# Fermi velocity and density of states near the Fermi level across crystals that contain indium

The table below has 7 crystals that contain indium in it. The columns are Fermi velocity and density of states near the Fermi level. None of it is measured. It all comes from PBEsol runs in FLEUR MaX-R8.1. The structures weren't relaxed with the same method. That was done beforehand with r2SCAN.

| crystal | structure | mean Fermi velocity (×10⁵ m/s) | DOS within 0.2 eV of the Fermi level (states/eV per atom) |
|---|---|---|---|
| Ti2InN | R3m | 2.6 | 0.58 |
| InCuAu2 | P4/mmm | 11.7 | 0.29 |
| Cr2In | I4/mmm | 2.8 | 0.93 |
| InN | WC type | 3.8 | 0.19 |
| InCuSe2 | R-3m | 4.7 | 0.50 |
| La3In | Cu3Au type | 2.8 | 1.49 |
| InNiAgAu | F-43m | 8.3 | 0.44 |

Which crystal has the highest Fermi velocity? That's InCuAu2, at 11.7 ×10⁵ m/s. The lowest belongs to Ti2InN, at 2.6 ×10⁵ m/s. Now compare the density of states near the Fermi level with the Fermi velocity. A higher density of states near the Fermi level mostly comes with a lower Fermi velocity. Here's an exception. The density of states near the Fermi level of InNiAgAu, 0.44 states/eV per atom, is higher than the 0.19 states/eV per atom of InN. Even so, the Fermi velocity of InNiAgAu is higher: 8.3 ×10⁵ m/s, where InN has 3.8 ×10⁵ m/s.